Computed values of change in volume per atom, substitution energy, density of states near the Fermi level and distance to the site's neighbours for point defects in crystals that contain nitrogen

This table presents the change in volume per atom, substitution energy, density of states near the Fermi level and distance to the site's neighbours of 10 point defects in crystals that contain nitrogen. The values were computed with r2SCAN using the unnamed plane-wave code.

| crystal | crystal structure | defect | change in volume (%) | substitution energy (eV) | DOS within 0.4 eV of the Fermi level (states/eV per atom) | mean distance to neighbours (Å) |
|---|---|---|---|---|---|---|
| TaCr3CN3 | P3m1 | B-doped, cell of 32 atoms | 0.6 | 0.691 | 0.5 | 2.1774 |
| MoN | P6_3/mmc | Au-doped, cell of 32 atoms | 2.1 | 5.592 | 0.4 | 2.3750 |
| NbMoN2 | P-6m2 | Ta-doped, cell of 32 atoms | 0.0 | 0.030 | 0.4 | 2.2044 |
| ZrHf3Ti2N6 | C2/m | Nb-doped, cell of 24 atoms | 0.8 | 1.350 | 0.4 | 2.2601 |
| ZrN | rock salt | O-doped, cell of 54 atoms | 0.1 | −1.450 | 0.3 | 2.3801 |
| Ti2CN | P4/mmm | Nb-doped, cell of 32 atoms | 0.8 | 1.293 | 0.3 | 2.1766 |
| HfN | rock salt | Sb-doped, cell of 54 atoms | 1.1 | 7.699 | 0.3 | 2.3218 |
| Hf2CN | P-3m1 | Zr-doped, cell of 36 atoms | 0.2 | 0.028 | 0.3 | 2.3156 |
| NbN | NiAs type | Al-doped, cell of 36 atoms | −0.8 | 2.081 | 0.2 | 2.1636 |
| TaNbN2 | P-6m2 | Bi-doped, cell of 36 atoms | 2.6 | 6.705 | 0.2 | 2.4249 |

- The change in volume per atom ranges from −0.8 % for Al-doped NbN to 2.6 % for Bi-doped TaNbN2.
- A higher substitution energy is usually accompanied by a larger change in volume per atom in this table.
- Not every pair follows the trend. Al-doped NbN, whose substitution energy is higher than that of B-doped TaCr3CN3 (2.081 eV versus 0.691 eV), has a change in volume per atom of −0.8 %, which is smaller than the 0.6 % found for B-doped TaCr3CN3.

Each defect is taken to be neutral, and its energy is for atoms exchanged with the pure elements.